# Results for the effective electron mass, median optical transition energy, extinction coefficient at 193 nm and onset of strong absorption of crystals that contain aluminium

Using GPAW and PBEsol, we determined the effective electron mass, median optical transition energy, extinction coefficient at 193 nm and onset of strong absorption of 10 crystals that contain aluminium. The table summarizes these results.

| crystal | structure | electron mass (mₑ) | median optical transition energy (eV) | extinction coefficient at 193 nm | onset of absorption above 10 per μm (eV) |
|---|---|---|---|---|---|
| LaAlO3 | cubic perovskite | 0.518 | 8.648 | 0.570 | 4.64 |
| LaYAl2O6 | P4/mmm | 0.488 | 8.547 | 1.018 | 4.63 |
| AlN | wurtzite | 0.296 | 8.555 | 1.022 | 5.49 |
| Al3B3SbP2N3 | P31m | 0.285 | 5.173 | 1.961 | 2.44 |
| AlGaTeS2 | Imm2 | 0.344 | 5.127 | 1.996 | 2.60 |
| Al2TeS2 | I4_1md | 0.366 | 5.415 | 2.035 | 2.84 |
| AlAgSe2 | I-42d | 0.119 | 4.847 | 2.065 | 2.63 |
| Al2AsN | Cm | 0.193 | 4.606 | 2.198 | 2.53 |
| AlGa2Ag3S6 | P31m | 0.322 | 4.364 | 2.216 | 2.03 |
| AlGaCu2Se4 | I-4 | 0.070 | 3.974 | 2.285 | 1.76 |

- Among these crystals, the extinction coefficient at 193 nm was highest for AlGaCu2Se4, with 2.285, and lowest for LaAlO3, with 0.570.
- The median optical transition energy tended to fall as the extinction coefficient at 193 nm rose.
- The comparison of AlN with LaYAl2O6 ran counter to this: an extinction coefficient at 193 nm of 1.022 against 1.018 came with a median optical transition energy of 8.555 eV against 8.547 eV, so the median optical transition energy of AlN was higher.
- Averaged over the 3 crystals that contain gallium, the extinction coefficient at 193 nm was 2.166. The remaining crystals averaged 1.553.